The table below lists the density, minimum direct gap and mean nearest-neighbour distance of 10 crystals of three elements, calculated at the SCAN0 level with VASP.

```json
[
  {"crystal": "LiAgSe", "structure": "half-Heusler", "density (g/cm³)": 5.56, "minimum direct gap (eV)": 1.75, "mean nearest-neighbour distance (Å)": 2.658},
  {"crystal": "Al2CdTe4", "structure": "P-42m", "density (g/cm³)": 4.98, "minimum direct gap (eV)": 3.14, "mean nearest-neighbour distance (Å)": 2.657},
  {"crystal": "ZnAl2Te4", "structure": "P-42m", "density (g/cm³)": 4.94, "minimum direct gap (eV)": 3.19, "mean nearest-neighbour distance (Å)": 2.629},
  {"crystal": "LiAgS", "structure": "half-Heusler", "density (g/cm³)": 4.65, "minimum direct gap (eV)": 2.27, "mean nearest-neighbour distance (Å)": 2.573},
  {"crystal": "CaAl2Te4", "structure": "P-42m", "density (g/cm³)": 3.93, "minimum direct gap (eV)": 3.07, "mean nearest-neighbour distance (Å)": 2.686},
  {"crystal": "CdGeN2", "structure": "I-42d", "density (g/cm³)": 6.90, "minimum direct gap (eV)": 3.06, "mean nearest-neighbour distance (Å)": 1.951},
  {"crystal": "Al2HgTe4", "structure": "P-42m", "density (g/cm³)": 5.69, "minimum direct gap (eV)": 2.32, "mean nearest-neighbour distance (Å)": 2.655},
  {"crystal": "LiAgTe", "structure": "half-Heusler", "density (g/cm³)": 5.99, "minimum direct gap (eV)": 2.02, "mean nearest-neighbour distance (Å)": 2.794},
  {"crystal": "LaCuO2", "structure": "R-3m", "density (g/cm³)": 5.46, "minimum direct gap (eV)": 4.86, "mean nearest-neighbour distance (Å)": 1.957},
  {"crystal": "CdGeAs2", "structure": "I-42d", "density (g/cm³)": 5.64, "minimum direct gap (eV)": 1.29, "mean nearest-neighbour distance (Å)": 2.474}
]
```

LiAgTe shows the largest mean nearest-neighbour distance in the table, at 2.794 Å, whilst CdGeN2 shows the smallest, at 1.951 Å. For this set of crystals, knowing the mean nearest-neighbour distance gives little guide to the minimum direct gap.